### Calculated longitudinal speed of sound, effective hole mass and maximum zone-centre phonon frequency without LO shift for crystals of four elements

Listed here are 16 crystals of four elements with their longitudinal speed of sound, effective hole mass and maximum zone-centre phonon frequency without LO shift. These are calculated values, obtained with PBE in the unnamed plane-wave code, not measurements.

| crystal | longitudinal speed of sound (km/s) | hole mass (mₑ) | max. phonon at Γ, no LO shift (cm⁻¹) |
|---|---|---|---|
| GeSnTeSe (R3m) | 3.209 | 0.17 | 165 |
| Zr2As3PS12 (Pm) | 3.084 | 0.90 | 607 |
| CdPb4Te2Se3 (Cm) | 2.789 | 0.30 | 136 |
| ScAlB2N4 (P-42m) | 9.682 | 1.56 | 854 |
| Si4GeSnN8 (Pm) | 8.570 | 1.23 | 1039 |
| Sc2AlInO6 (R3) | 7.656 | 1.68 | 628 |
| Lu2ScAlO6 (P-6m2) | 6.250 | 1.51 | 785 |
| Al4SbAs2P (Pmm2) | 5.745 | 0.36 | 403 |
| B4SbAs2P (Pmm2) | 7.547 | 0.26 | 738 |
| LuYSe2F2 (R-3m) | 4.244 | 0.42 | 414 |
| Y2Sc3GaN6 (R3) | 6.671 | 0.56 | 623 |
| LuScSi2O7 (C2) | 7.088 | 2.98 | 1061 |
| SrHgPCl (Pmm2) | 2.703 | 1.06 | 340 |
| Zn2GeSnO6 (R3) | 6.705 | 2.45 | 663 |
| Zn6TeSe4S (P3m1) | 4.234 | 0.27 | 300 |
| Al3GaIn2P6 (P3m1) | 6.030 | 0.32 | 447 |

- Among these crystals the longitudinal speed of sound is highest for ScAlB2N4 and lowest for SrHgPCl, with values of 9.682 km/s and 2.703 km/s.
- The longitudinal speed of sound and the maximum zone-centre phonon frequency without LO shift tend to go together here. Where the longitudinal speed of sound is higher, the maximum zone-centre phonon frequency without LO shift is mostly higher as well.
- One exception is Sc2AlInO6. Its longitudinal speed of sound is higher than that of Lu2ScAlO6 (7.656 km/s against 6.250 km/s), yet its maximum zone-centre phonon frequency without LO shift is lower (628 cm⁻¹ against 785 cm⁻¹).
- Al4SbAs2P and Zr2As3PS12 likewise go against the tendency. Of the two, Al4SbAs2P has the higher longitudinal speed of sound (5.745 km/s, compared with 3.084 km/s for Zr2As3PS12), and still its maximum zone-centre phonon frequency without LO shift of 403 cm⁻¹ is lower than the 607 cm⁻¹ of Zr2As3PS12.
- The 3 crystals that contain nitrogen have a mean longitudinal speed of sound of 8.308 km/s. For the others the mean is 5.176 km/s.